Band gap and effective electron mass of crystals that contain cadmium

The values in the table were obtained from optB86b-vdW calculations in VASP and cover the band gap and effective electron mass of 6 crystals that contain cadmium. The crystal structures had been relaxed beforehand with PBEsol. Whether all of these crystals can be made was not settled by these calculations. Some of them exist only on paper.

| crystal | band gap (eV) | electron mass (mₑ) |
|---|---|---|
| CdPbSeS (R3m) | 0.5 | 0.21 |
| Zn2Cd2Te3Se (C2) | 0.8 | 0.07 |
| KLuCdH6 (P3m1) | 0.9 | 0.39 |
| Mg3Cd4Te6Se (Cm) | 1.2 | 0.12 |
| Mg2Cd2Te3Se (C2) | 1.4 | 0.13 |
| Mg5Cd2O7 (C2/m) | 1.7 | 0.29 |

Of the crystals in the table, Mg5Cd2O7 had the largest band gap, at 1.7 eV, and CdPbSeS the smallest band gap, at 0.5 eV. The values did not reveal any clear link between the band gap and the effective electron mass. Among the crystals in the table, 3 contain magnesium. Their mean band gap came to 1.4 eV, while the remaining crystals averaged 0.7 eV.